## Crystals that contain molybdenum with their calculated density and mean nearest-neighbour distance

The table lists the density and mean nearest-neighbour distance of 8 crystals that contain molybdenum. All values were calculated with PET-OMat-S+D3(BJ) in UPET 0.3.1.

| crystal | structure | density (g/cm³) | mean nearest-neighbour distance (Å) |
|---|---|---|---|
| TaNbMo2O11 | R3m | 4.5 | 1.811 |
| WMo3S8 | Cm | 5.8 | 2.399 |
| Mo4Se3S5 | P3m1 | 5.9 | 2.431 |
| WMoSe2S2 | Cm | 7.4 | 2.441 |
| W3MoSe8 | P-6m2 | 8.9 | 2.533 |
| Mo4Te3Se4S | P3m1 | 7.3 | 2.558 |
| Mo4Te3Se5 | Pm | 7.4 | 2.574 |
| W3MoTe4Se4 | Pm | 9.1 | 2.595 |

At one end of the density column stands W3MoTe4Se4 with 9.1 g/cm³. At the other end stands TaNbMo2O11 with 4.5 g/cm³. Crystals with a larger mean nearest-neighbour distance tend to have a higher density as well. Not every crystal fits. Mo4Te3Se4S has the larger mean nearest-neighbour distance (2.558 Å, against 2.441 Å for WMoSe2S2) but the lower density (7.3 g/cm³, against 7.4 g/cm³). Of the crystals listed, 4 contain tungsten. Their mean density is 7.8 g/cm³, while the remaining crystals average 6.3 g/cm³.